Calculated ionisation energy, band gap and electron affinity for 7 films with (11-20) faces are tabulated here. Method: PBE0@PBE, program: GPAW. Before these runs, all structures were relaxed using PBEsol.

```
crystal         crystal structure    film  ionisation energy (eV)  band gap (eV)  electron affinity (eV)
BeCdSeS(11-20)                R3m   7.7 Å                   7.028          3.972                    3.06
ZnCdSeS(11-20)               P3m1   8.1 Å                   7.054          3.693                    3.36
LiGaS2(11-20)                P3m1  11.4 Å                   6.980          3.450                    3.53
AlGa2N3(11-20)               P3m1   4.7 Å                   6.723          3.299                    3.42
CdSe(11-20)              wurtzite   8.6 Å                   6.780          3.062                    3.72
Al2SbAs(11-20)               P3m1   4.2 Å                   6.197          3.015                    3.18
AlBAs2(11-20)                 R3m   9.2 Å                   5.609          1.604                    4.00
```

- The band gap and the ionisation energy tend to rise together, with some exceptions.
- Not every pair follows this. For BeCdSeS(11-20) the band gap is 3.972 eV, for ZnCdSeS(11-20) it is 3.693 eV, yet the ionisation energy of BeCdSeS(11-20), at 7.028 eV, is lower than the 7.054 eV of ZnCdSeS(11-20).
- The band gap spans 1.604 eV (AlBAs2(11-20)) to 3.972 eV (BeCdSeS(11-20)).
- Mean band gap: 3.705 eV for the 3 crystals that contain sulfur, 2.745 eV for the rest.